# Calculated minimum direct gaps for crystals that contain tellurium

The table below lists the minimum direct gaps of 17 crystals that contain tellurium, calculated with r2SCAN in VASP. These values were computed on structures that had already been relaxed with rev-vdW-DF2. The mean atomic mass is given by the formula alone, so it is not a calculated result.

| crystal | minimum direct gap (eV) | mean atomic mass (u) |
|---|---|---|
| Bi2TeSe (P3m1) | 0.30 | 156 |
| W4Te7Se (P3m1) | 0.69 | 142 |
| WMoTe4 (Cm) | 1.10 | 132 |
| WTeSe (P-6m2) | 0.66 | 130 |
| GeSb2Te4 (R-3m) | 0.24 | 118 |
| MoTe2 (P6_3/mmc) | 1.10 | 117 |
| WMoTe3S (Imm2) | 0.44 | 116 |
| WTeS (P6_3mc) | 1.64 | 114 |
| Mo4Te7S (Cm) | 0.87 | 109 |
| Mo2Te3Se (P3m1) | 0.86 | 109 |
| FeTe2 (Pnnm) | 0.78 | 104 |
| Ge2As2Te5 (P-3m1) | 0.35 | 104 |
| Mo2Te3S (Cm) | 1.04 | 101 |
| WMo3Te2Se6 (P3m1) | 1.08 | 100 |
| Sc4GeTe7 (P-3m1) | 1.19 | 95 |
| Au2TeO3 (Pma2) | 1.01 | 95 |
| Ge4Te3S (Pm) | 0.39 | 88 |

The minimum direct gap ranges from 0.24 eV for GeSb2Te4 to 1.64 eV for WTeS. The mean atomic mass does not follow the minimum direct gap in any obvious pattern here. WMoTe4 and WMo3Te2Se6 are a useful pair here: almost the same minimum direct gap (1.10 eV versus 1.08 eV), but a clearly different mean atomic mass (132 u versus 100 u).